## The density and net spin moment per atom of crystals that contain sulfur

The values in the table are the density and net spin moment per atom of 10 crystals that contain sulfur, each calculated with PBE+D3(BJ) in GPAW 26.7.0.

```
crystal,structure,density (g/cm³),net moment per atom (μB)
Re2TeSe2S,P3m1,9.694,0.049
ReW3S8,P-6m2,7.970,0.035
TiReTe2S2,P-6m2,7.680,0.095
VWMo2S8,P-6m2,5.528,0.066
V2Mo2Se3S5,P3m1,5.357,0.139
NbVSe2S2,P3m1,5.345,0.152
VSeS,P6_3mc,5.020,0.267
VSn3S8,P-3m1,4.399,0.090
VGaSe2S2,P-4m2,4.017,0.161
Ga2NiS4,P-3m1,3.993,0.286
```

At one end of the range was Ga2NiS4, with a net spin moment per atom of 0.286 μB. At the other was ReW3S8, with 0.035 μB. Where the net spin moment per atom was larger, the density was usually lower. Not every pair followed this tendency. V2Mo2Se3S5 had the larger net spin moment per atom (0.139 μB against 0.090 μB for VSn3S8), yet its density was higher: 5.357 g/cm³ against 4.399 g/cm³. Averaged over the 3 crystals that contain rhenium, the net spin moment per atom came to 0.060 μB. For the others it was 0.166 μB.